# Computed defect formation energy and maximum shift of a host atom for point defects in crystals that contain boron

The following table gives defect formation energy and maximum shift of a host atom for 8 point defects in crystals that contain boron. The values were obtained from LDA calculations performed with the unnamed plane-wave code.

```
crystal          crystal structure                                                                        defect  defect formation energy (eV)  max. shift of a host atom (Å)
BP                        wurtzite                                              H interstitial, cell of 73 atoms                           2.3                          0.153
Fe3CoB2                       Fmm2  Fe-on-Co antisite, +1.6% biaxial strain in the (010) plane, cell of 24 atoms                          −0.1                          0.012
Ru3OsB8                       Amm2                                    Ru vacancy (site 2 of 2), cell of 35 atoms                           3.9                          0.141
Al2Ga3BSb5As                    Cm                                              H interstitial, cell of 25 atoms                           0.1                          0.553
Ga2BP3                          Cc                              B-on-Ga antisite (site 1 of 2), cell of 36 atoms                           1.0                          0.261
WB                        I4_1/amd                                                   B vacancy, cell of 31 atoms                           0.5                          0.038
FeCoNi2B4                       Pm                              Ni-on-B antisite (site 3 of 4), cell of 32 atoms                           2.8                          0.197
Sc3Al3GaIn4BN12                 P3                                    In vacancy (site 3 of 4), cell of 23 atoms                           6.7                          0.126
```

Among the crystals listed, the H interstitial in Al2Ga3BSb5As has the largest maximum shift of a host atom (0.553 Å) and the Fe-on-Co antisite in Fe3CoB2 the smallest (0.012 Å). Comparing maximum shift of a host atom with defect formation energy across the table reveals no clear trend. Of the crystals listed, 3 contain gallium. Their mean maximum shift of a host atom is 0.313 Å, while that of the others is 0.108 Å. Only neutral defects are treated here, and the energies assume exchange of atoms with the pure elements.